**Films with (0001) faces: density of states near the Fermi level and mean nearest-neighbour distance**

For 18 films with (0001) faces, the density of states near the Fermi level and mean nearest-neighbour distance were calculated with PBEsol, using GPAW, and are collected in the table that follows.

```
crystal	crystal structure	film	DOS within 0.2 eV of the Fermi level (states/eV per atom)	mean nearest-neighbour distance (Å)
SnPb(0001)	–	12 Å, Sn at the surface	0.548	3.319
Zr3Hf(0001)	P6_3/mmc	10.2 Å	1.459	3.008
Au(0001)	hcp	17.0 Å	0.320	2.877
Al(0001)	P6_3/mmc	16.4 Å	0.473	2.837
Li2LaAu9(0001)	–	7 Å, Li at the surface	0.370	2.826
Ge(0001)	hcp	5.0 Å	0.275	2.794
TiTa2(0001)	P-3m1	14.1 Å	1.666	2.703
Li3Al2(0001)	R-3m	14.0 Å	0.436	2.689
ZrTi3(0001)	P6_3/mmc	4.7 Å	1.612	2.664
Mo3Sn(0001)	P6_3/mmc	7.0 Å	0.634	2.643
Ti11Ta2(0001)	–	12 Å, Ta at the surface	1.083	2.622
TaMo4(0001)	–	14 Å, Mo at the surface	0.726	2.621
In3Ni2(0001)	P-3m1	15.8 Å	0.361	2.620
WMo2(0001)	CdI2 type	8.2 Å	0.801	2.571
NbMo3(0001)	R-3m	5.5 Å	1.129	2.535
VSi2(0001)	P6_222	16.9 Å	0.780	2.473
Rh3Si2(0001)	P-3m1	10.1 Å	0.548	2.393
ZrCu2P2(0001)	P-3m1	6.1 Å	0.190	2.303
```

In this table, the mean nearest-neighbour distance and the density of states near the Fermi level show no clear relation to each other.